## Crystals of two elements, calculated mean nearest-neighbour distance and formation energy

For 13 crystals of two elements, mean nearest-neighbour distance and formation energy were calculated with PBE, using CP2K.

| crystal | structure | mean nearest-neighbour distance (Å) | formation energy (eV/atom) |
|---|---|---|---|
| Nb3Si | Pm-3n | 2.631 | −0.3580 |
| ScS | rock salt | 2.602 | −1.9375 |
| Ge3Sn | P6_3mc | 2.567 | 0.0662 |
| Si9Sn7 | P3m1 | 2.563 | 0.2117 |
| PtGe2 | Pnnm | 2.543 | −0.3288 |
| IrSe2 | C2/m | 2.488 | −0.2881 |
| PdSe | P4_2/m | 2.485 | −0.2735 |
| SiGe7 | Pmm2 | 2.465 | 0.0080 |
| AlCo | P2_13 | 2.372 | −0.3592 |
| Si6O | P-31c | 2.307 | 0.2655 |
| NiP2 | C2/c | 2.211 | −0.3795 |
| WN | P6_3mc | 2.161 | −0.3068 |
| TiO2 | Fd-3m | 1.817 | −2.9848 |

Here the mean nearest-neighbour distance says little about the formation energy. The formation energy is highest for Si6O, at 0.2655 eV/atom, and lowest for TiO2, at −2.9848 eV/atom. Nb3Si and ScS have nearly the same mean nearest-neighbour distance, 2.631 Å and 2.602 Å, but their formation energy differs clearly: −0.3580 eV/atom against −1.9375 eV/atom.